The following table summarises the volume per atom, formation energy and Fermi velocity of 11 crystals that contain lithium, each calculated with rev-vdW-DF2 as implemented in CP2K 2026.2.

| crystal | structure | volume per atom (Å³) | formation energy (eV/atom) | mean Fermi velocity (×10⁵ m/s) |
|---|---|---|---|---|
| Li2CdAg | F-43m | 17.64 | -0.2336 | 9.1 |
| Li2Ag | R3m | 17.57 | -0.0792 | 8.9 |
| Li2Au | R3m | 16.95 | -0.2417 | 8.7 |
| Li2InRh | F-43m | 15.69 | -0.2914 | 7.4 |
| Li2Pd | R3m | 15.63 | -0.2370 | 7.5 |
| Li2CdIr | F-43m | 15.63 | -0.0208 | 5.3 |
| LiPt2Ge | Heusler | 14.14 | -0.4679 | 5.3 |
| LiPd2Ge | Heusler | 14.12 | -0.5403 | 6.9 |
| Li2AlRh | F-43m | 13.50 | -0.3954 | 7.7 |
| Li2GaRh | F-43m | 13.39 | -0.4081 | 7.7 |
| Li2GaIr | F-43m | 13.36 | -0.3757 | 8.1 |

Looking down the table, one sees that the volume per atom mostly follows the formation energy: crystals with a higher formation energy usually have a larger volume per atom. A comparison of Li2GaIr with LiPt2Ge runs against this tendency: Li2GaIr has a higher formation energy (-0.3757 eV/atom against -0.4679 eV/atom), and yet its volume per atom, 13.36 Å³, is smaller than the 14.14 Å³ of LiPt2Ge.